Computed net spin moment per atom, Fermi velocity and density of states near the Fermi level for a set of crystals that contain gold

Calculations with PBEsol in Quantum ESPRESSO 7.5 supply the net spin moment per atom, Fermi velocity and density of states near the Fermi level of the 10 crystals that contain gold shown below.

| crystal | net moment per atom (μB) | mean Fermi velocity (×10⁵ m/s) | DOS within 0.2 eV of the Fermi level (states/eV per atom) |
|---|---|---|---|
| Co3Au (Cu3Au type) | 1.32 | 3.4 | 1.0 |
| GaFe2Au (P4/mmm) | 1.23 | 2.9 | 0.8 |
| TiAu2 (I4/mmm) | 0.10 | 2.1 | 0.6 |
| Ni2AgAu (P2/m) | 0.19 | 2.8 | 1.1 |
| Fe2CoAu (Pmmm) | 1.73 | 3.3 | 0.7 |
| Fe3Au (Cu3Au type) | 1.95 | 3.6 | 1.0 |
| Ni3Au (Imm2) | 0.42 | 1.8 | 1.7 |
| TiAu (Pmma) | 0.25 | 3.2 | 1.0 |
| Mn2CoAu (P4/mmm) | 2.22 | 5.0 | 0.5 |
| Mn2AuIr (P4/mmm) | 1.73 | 2.8 | 1.1 |

The net spin moment per atom ranges from 0.10 μB for TiAu2 to 2.22 μB for Mn2CoAu. In general, a higher Fermi velocity is accompanied by a larger net spin moment per atom, though the relation is not strict.

An exception is found in TiAu and Mn2AuIr. The Fermi velocity of TiAu is higher (3.2 ×10⁵ m/s against 2.8 ×10⁵ m/s), but its net spin moment per atom, at 0.25 μB, is smaller than that of Mn2AuIr, at 1.73 μB. The mean net spin moment per atom is 1.76 μB for the 3 crystals that contain cobalt, as against 0.84 μB for the rest of the table.